### Crystals that contain manganese: band gap and net spin moment per atom

This page gathers band gap and net spin moment per atom for 9 crystals that contain manganese. None of these numbers are measured. They come from PBEsol+U calculations run in SIESTA. We did not relax the structures with the same method. They had already been relaxed with PBEsol.

```
crystal     structure  band gap (eV)  net moment per atom (μB)
Ba2MnHgO4      P4/mmm          0.569                      0.00
MnSnO3            R-3          0.790                      0.00
BaSrMnWO6       F-43m          1.036                      0.50
Li2MnO2         P-3m1          2.610                      1.00
BaMnO3       P6_3/mmc          1.462                      0.60
K2MnF4         I4/mmm          3.563                      0.00
MgMnO3            R-3          2.615                      0.00
MnNiO3            R-3          1.763                      0.20
Li2Mn3CoO8        R3m          0.489                      0.43
```

Compare Li2MnO2 and MgMnO3. Their band gap is close (2.610 eV versus 2.615 eV), while their net spin moment per atom is not (1.00 μB versus 0.00 μB). Knowing the band gap of one of these crystals tells you little about its net spin moment per atom.